In this example, VASP and PBE were used to calculate the mean nearest-neighbour distance and density for 8 crystals of two elements, and the results are collected in the table below. Only the mean atomic mass is not calculated here. It is simply derived from the formula of each crystal.

| crystal | structure | mean nearest-neighbour distance (Å) | mean atomic mass (u) | density (g/cm³) |
|---|---|---|---|---|
| Mg2Ge | antifluorite | 2.777 | 40.4 | 3.1 |
| Al2Pb | CdI2 type | 2.956 | 87.1 | 6.3 |
| HfIr3 | Cu3Au type | 2.803 | 188.8 | 20.1 |
| Ge2Sb | P2 | 2.796 | 89.0 | 6.5 |
| AlAs | R-3m | 2.499 | 51.0 | 3.5 |
| Ta5Si3 | I4/mcm | 2.573 | 123.6 | 12.8 |
| In2Cu | I4/mmm | 2.873 | 97.7 | 7.7 |
| CO2 | P3_121 | 1.404 | 14.7 | 3.3 |

One trend stands out: when the density is higher, the mean atomic mass is in most cases higher too. Not every pair follows it. Compare CO2 and Mg2Ge: the density of CO2 is 3.3 g/cm³, that of Mg2Ge is 3.1 g/cm³, but for the mean atomic mass we find 14.7 u for CO2 and 40.4 u for Mg2Ge, so the mean atomic mass of CO2 is lower. Although the atoms of Mg2Ge are heavier than those of CO2, they take up more room (21.987 Å³ against 7.390 Å³ per atom). Density is mean atomic mass over volume per atom, and here the larger volume outweighs the larger mass, so Mg2Ge is less dense. A quick scan shows that the density ranges from 3.1 g/cm³ for Mg2Ge up to 20.1 g/cm³ for HfIr3.